Point defects in crystals that contain antimony: change in volume per atom and distance to the site's neighbours

Below are 11 point defects in crystals that contain antimony. The columns give their change in volume per atom and distance to the site's neighbours. These values come from r2SCAN calculations in VASP.

| crystal | crystal structure | defect | change in volume (%) | mean distance to neighbours (Å) |
|---|---|---|---|---|
| KCdSb | P4/nmm | Te-doped, cell of 24 atoms | 1.942 | 3.1472 |
| In6Sb5P | P-3m1 | 6.67% Sn | -0.015 | 3.0681 |
| Ag3Sb | Pmm2 | 16.7% Zn | -0.117 | 3.0091 |
| SrInCdSb2 | P3m1 | 16.7% Sn | -0.713 | 2.9154 |
| AuSb2 | Pa-3 | 25% Zn | -0.620 | 2.7883 |
| GaSb | zinc blende | 12.5% Cd | 2.036 | 2.7369 |
| Sc2Ni2BiSb | R3m | Pt-doped, cell of 24 atoms | 1.901 | 2.7309 |
| AlInSbAs | R3m | Cd-doped, cell of 32 atoms | -0.582 | 2.7103 |
| Ga3SbAs2 | P3m1 | Se-doped, cell of 24 atoms | 1.716 | 2.6046 |
| In3SbP2 | P3m1 | Si-doped, cell of 24 atoms | -2.519 | 2.5646 |
| Al4In4Sb3As5 | Cm | 12.5% Si | 0.102 | 2.5037 |

Te-doped KCdSb has the largest distance to the site's neighbours in the table, at 3.1472 Å. Al4In4Sb3As5 with 12.5% Si has the smallest, at 2.5037 Å. Knowing the distance to the site's neighbours does not help to predict the change in volume per atom for these crystals.